The following table gives calculated values for 6 films that contain silicon. The ionisation energy, electron affinity and band gap were computed with PBE, and all runs were performed with VASP 6.6.1.

| crystal | crystal structure | film | ionisation energy (eV) | electron affinity (eV) | band gap (eV) |
|---|---|---|---|---|---|
| Si3Sn(11-20) | P3m1 | 12.2 Å, H-capped | 4.4 | 3.58 | 0.85 |
| SiGe2C3(010) | Cm | 6.4 Å | 4.7 | 4.41 | 0.28 |
| SiGe(110) | zinc blende | 6.0 Å, H-capped | 4.8 | 3.20 | 1.55 |
| Si3Ge3SnC(010) | Cm | 3.8 Å | 4.9 | 4.18 | 0.72 |
| SiGe5(100) | Imm2 | 4.0 Å, H-capped | 5.0 | 3.12 | 1.86 |
| SiC(110) | zinc blende | 7.7 Å, H-capped | 5.1 | 3.04 | 2.08 |

The ranking by electron affinity is the exact reverse of the ranking by band gap. The band gap ranges from 0.28 eV for SiGe2C3(010) to 2.08 eV for SiC(110).